### Calculated band gap, ionisation energy and mean nearest-neighbour distance of sheets that contain arsenic

Below are 9 sheets that contain arsenic. Their band gap, ionisation energy and mean nearest-neighbour distance were computed at the LDA level with CP2K.

| crystal | form | band gap (eV) | ionisation energy (eV) | mean nearest-neighbour distance (Å) |
|---|---|---|---|---|
| AsP | single layer | 0.44 | 4.48 | 2.28 |
| AlBAs2 | single layer | 1.54 | 5.17 | 2.04 |
| SbAsTe2Se | single layer | 0.34 | 4.70 | 2.82 |
| GeAsSe | 3 layers | 1.57 | 5.51 | 2.38 |
| SiAs | single layer | 1.71 | 5.46 | 2.34 |
| Ga3As2N | single layer | 0.19 | 4.80 | 2.00 |
| As2Te2S | 2 layers | 0.83 | 4.96 | 2.73 |
| BiAs3Te4Se2 | single layer | 0.67 | 5.08 | 2.80 |
| BAs | single layer | 0.74 | 5.02 | 1.93 |

Look at the column for the ionisation energy. Its largest entry, 5.51 eV, is that of GeAsSe. Its smallest entry, 4.48 eV, is that of AsP. A tendency appears when we sort by the ionisation energy. As the ionisation energy becomes higher, the band gap mostly becomes larger. Ga3As2N and AsP run against this tendency. Although Ga3As2N has the higher ionisation energy (4.80 eV, compared with 4.48 eV for AsP), its band gap of 0.19 eV is smaller than the 0.44 eV of AsP. Next, compare BiAs3Te4Se2 with As2Te2S. This comparison also goes against the tendency. The ionisation energy is 5.08 eV for BiAs3Te4Se2 and 4.96 eV for As2Te2S, so the ionisation energy of BiAs3Te4Se2 is higher. The band gap is 0.67 eV for BiAs3Te4Se2 and 0.83 eV for As2Te2S. Thus the band gap of BiAs3Te4Se2 is smaller than that of As2Te2S.